For 18 crystals of space group P4/mmm that contain tin, the volume per atom and density listed here come from calculations with PET-OMat-S, carried out in UPET 0.3.1. Unlike the other columns, the mean atomic mass needs no calculation of this kind, since it comes straight from the formula. Calculations like these do not establish that every crystal listed can be made, and some exist only as theoretical proposals.

| crystal | mean atomic mass (u) | volume per atom (Å³) | density (g/cm³) |
|---|---|---|---|
| Ba2VSnO6 | 54.03 | 13.78 | 6.510 |
| Zn3SnS4 | 55.39 | 18.83 | 4.884 |
| Sr2TaSnO6 | 57.09 | 14.13 | 6.707 |
| Sm2NiSnO6 | 57.41 | 12.65 | 7.536 |
| NaLaSn2S6 | 59.17 | 25.27 | 3.887 |
| K2SnPbCl6 | 61.68 | 35.96 | 2.848 |
| BaEuSn2O6 | 62.27 | 14.34 | 7.211 |
| Ba3HfSn2O9 | 64.79 | 14.74 | 7.298 |
| TiSnPb2O6 | 67.70 | 13.30 | 8.451 |
| CdSnSeO2 | 68.42 | 18.30 | 6.207 |
| ZnSnSeS | 73.78 | 22.19 | 5.521 |
| MgSnTeSe | 87.40 | 27.43 | 5.292 |
| CsSnBr2Cl | 89.38 | 39.31 | 3.775 |
| SnPbSeS | 109.24 | 27.55 | 6.583 |
| RbKSn2I6 | 112.34 | 49.25 | 3.788 |
| InSn | 116.76 | 28.01 | 6.923 |
| Sn2Pb2TeSe2S | 121.18 | 29.72 | 6.770 |
| LaSnPb2 | 168.00 | 29.92 | 9.325 |

At one end of the range stands RbKSn2I6, whose volume per atom of 49.25 Å³ is the largest here. At the other end is Sm2NiSnO6, with 12.65 Å³. In most cases, the crystals with the higher mean atomic mass are also the ones with the larger volume per atom. The trend does not always hold. TiSnPb2O6 has a higher mean atomic mass than Zn3SnS4 (67.70 u against 55.39 u), yet its volume per atom is smaller: 13.30 Å³ compared with 18.83 Å³. Taken as a group, the 7 crystals that contain oxygen reach an average volume per atom of 14.46 Å³, whereas the rest average 30.31 Å³. Close as K2SnPbCl6 and BaEuSn2O6 are in mean atomic mass (61.68 u and 62.27 u), they stand well apart in volume per atom: 35.96 Å³ for K2SnPbCl6, 14.34 Å³ for BaEuSn2O6.